# Calculated substitution energy and gap between filled and empty levels for tin-doped crystals

Listed below are 7 tin-doped crystals with their substitution energy and gap between filled and empty levels, as calculated with r2SCAN in VASP.

| crystal | crystal structure | defect | substitution energy (eV) | gap between filled and empty levels (eV) |
|---|---|---|---|---|
| Sc4AlN5 | I4/m | Sn-doped, cell of 30 atoms | 5.425 | 0.0 |
| Al3AsPN | Imm2 | Sn-doped, cell of 30 atoms | 2.271 | 0.0 |
| FeBO3 | R-3c | Sn-doped, cell of 40 atoms | -0.309 | 0.0 |
| Ga2SeS2 | I4_1md | Sn-doped, cell of 30 atoms | 1.876 | 0.5 |
| MgZnO2 | Pm | Sn-doped, cell of 24 atoms | 4.635 | 0.9 |
| B3BiO6 | C2 | Sn-doped, cell of 40 atoms | 4.805 | 1.2 |
| PtN2 | Pa-3 | Sn-doped, cell of 24 atoms | 0.386 | 1.3 |

No clear relation between the gap between filled and empty levels and the substitution energy appeared in this table.